### Elastic constant C44, Poisson's ratio and volume per atom of crystals that contain tin

The table lists 6 crystals that contain tin together with their elastic constant C44, Poisson's ratio and volume per atom, as calculated with vdW-DF-C09 in SIESTA 5.4.2.

```
crystal	structure	C44 (GPa)	Poisson's ratio	volume per atom (Å³)
Li2ZnSnS4	I-42m	22	0.32	21.1
SnPbO2	P4/nmm	20	0.28	19.0
NbSn3S8	P-3m1	15	0.27	21.9
SrInSn	P6_3/mmc	31	0.26	30.6
SiSn	zinc blende	44	0.24	27.6
SnS2	CdI2 type	16	0.24	22.5
```

Where the Poisson's ratio is higher, the volume per atom is usually smaller. SrInSn and SnS2 go against this. The Poisson's ratio of SrInSn is higher (0.26 versus 0.24), but its volume per atom, 30.6 Å³, is larger than the 22.5 Å³ of SnS2.